## A table of minimum direct gaps for crystals that contain oxygen

Using HSE06@PBE as implemented in GPAW, we computed the minimum direct gaps of 9 crystals that contain oxygen, and the table shows them side by side. All geometries had first been relaxed with r2SCAN, a different method from the one used here. One column stands apart: the mean atomic mass follows from the composition, not from the calculations.

| crystal | mean atomic mass (u) | minimum direct gap (eV) |
|---|---|---|
| Sr2I2O (Cmmm) | 89.0 | 3.64 |
| Hf2N2O (C2/m) | 80.2 | 3.50 |
| HfSn2Pb3O9 (Cmmm) | 78.8 | 3.82 |
| ZrSiPb2O6 (Amm2) | 63.0 | 3.28 |
| Zr3Hf3N4O6 (Cm) | 60.1 | 4.52 |
| WSnO5 (Pmc2_1) | 54.6 | 3.62 |
| YOF (R-3m) | 41.3 | 6.79 |
| SnSiO4 (P-6m2) | 35.1 | 4.77 |
| GeO2 (P4_12_12) | 34.9 | 5.42 |

Sorting the table by minimum direct gap reveals a broad trend: crystals with a larger minimum direct gap mostly have a lower mean atomic mass. Sr2I2O and ZrSiPb2O6 do not fit the pattern. The minimum direct gap of Sr2I2O, 3.64 eV, is larger than that of ZrSiPb2O6, 3.28 eV, but its mean atomic mass is higher: 89.0 u versus 63.0 u. HfSn2Pb3O9 and WSnO5 likewise do not follow the rule. The minimum direct gap of HfSn2Pb3O9 is 3.82 eV and thus larger than that of WSnO5 at 3.62 eV, whereas the mean atomic mass of HfSn2Pb3O9, 78.8 u, is higher than that of WSnO5, 54.6 u. Of all the crystals listed, YOF has the largest minimum direct gap (6.79 eV) and ZrSiPb2O6 the smallest minimum direct gap (3.28 eV). Sr2I2O and WSnO5 have nearly the same minimum direct gap, 3.64 eV and 3.62 eV, yet their mean atomic masses differ clearly: 89.0 u against 54.6 u.